## Table of mean nearest-neighbour distance, formation energy and density for crystals of space group C2/m that contain carbon

Below are calculated mean nearest-neighbour distance, formation energy and density for 12 crystals of space group C2/m that contain carbon. Method: PBE, program: VASP 6.6.1.

| crystal | mean nearest-neighbour distance (Å) | formation energy (eV/atom) | density (g/cm³) |
|---|---|---|---|
| HfTa2C3 | 2.2516 | −0.802 | 13.8 |
| Ta4NbVC4 | 2.1608 | −0.606 | 12.2 |
| TaNb2CN2 | 2.2069 | −0.875 | 10.3 |
| HfNb2C3 | 2.2568 | −0.766 | 9.5 |
| HfTiC2 | 2.2203 | −0.901 | 9.1 |
| HfV2C3 | 2.1223 | −0.574 | 8.6 |
| Zr3HfC4 | 2.3396 | −0.945 | 8.0 |
| Zr6CN5 | 2.2939 | −1.650 | 7.1 |
| Zr3CN2 | 2.3035 | −1.522 | 7.0 |
| HfNbAl4C6 | 2.1538 | 0.112 | 5.9 |
| NbAl5C6 | 2.1390 | 0.284 | 4.1 |
| Si3SnC | 2.1131 | 0.410 | 4.1 |

- There is a rough inverse trend. A higher formation energy usually comes with a smaller mean nearest-neighbour distance.
- HfNb2C3 and TaNb2CN2 go against this. HfNb2C3 has the higher formation energy of the two (−0.766 eV/atom against −0.875 eV/atom), yet its mean nearest-neighbour distance is larger: 2.2568 Å against 2.2069 Å.
- A further exception: Zr3HfC4 has a higher formation energy than Zr6CN5 (−0.945 eV/atom and −1.650 eV/atom), and still its mean nearest-neighbour distance of 2.3396 Å is larger than the 2.2939 Å of Zr6CN5.
- The mean nearest-neighbour distance runs from 2.1131 Å for Si3SnC up to 2.3396 Å for Zr3HfC4.